### Table of Young's modulus, Poisson's ratio and longitudinal speed of sound for crystals that contain carbon

Here are 11 crystals that contain carbon with their Young's modulus, Poisson's ratio and longitudinal speed of sound. The values come from GFN1-xTB calculations run in tblite 0.8.0.

\begin{tabular}{lrrrr}
\hline
crystal & structure & Young's modulus (GPa) & Poisson's ratio & longitudinal speed of sound (km/s) \\
\hline
TaSi3Ge2C2 & P3m1 & 75.29 & 0.3787 & 5.04 \\
Si5Ge2Sn2C & Cm & 95.02 & 0.3207 & 5.70 \\
SiC & I2\_12\_12\_1 & 224.26 & 0.3109 & 10.40 \\
Si2CN4 & P2\_1/m & 286.94 & 0.3082 & 11.21 \\
Si3SnC4 & Cm & 287.12 & 0.2498 & 8.81 \\
Ti2VCN2 & C2/m & 292.73 & 0.2933 & 8.07 \\
Ti4CN3 & Pm-3m & 301.81 & 0.2952 & 8.59 \\
Ti3CN2 & Cmcm & 308.70 & 0.2917 & 8.68 \\
Si7SnC8 & F-43m & 313.23 & 0.2358 & 9.92 \\
TiVC2 & Imma & 321.61 & 0.2827 & 8.57 \\
SiC7 & P3m1 & 752.71 & 0.1847 & 15.50 \\
\hline
\end{tabular}

As a rule, though with exceptions, the Poisson's ratio is lower where the Young's modulus is higher. This does not hold for Ti4CN3 and Si3SnC4, though: the Young's modulus of Ti4CN3 is higher (301.81 GPa compared with 287.12 GPa), yet its Poisson's ratio is higher than that of Si3SnC4 (0.2952 compared with 0.2498).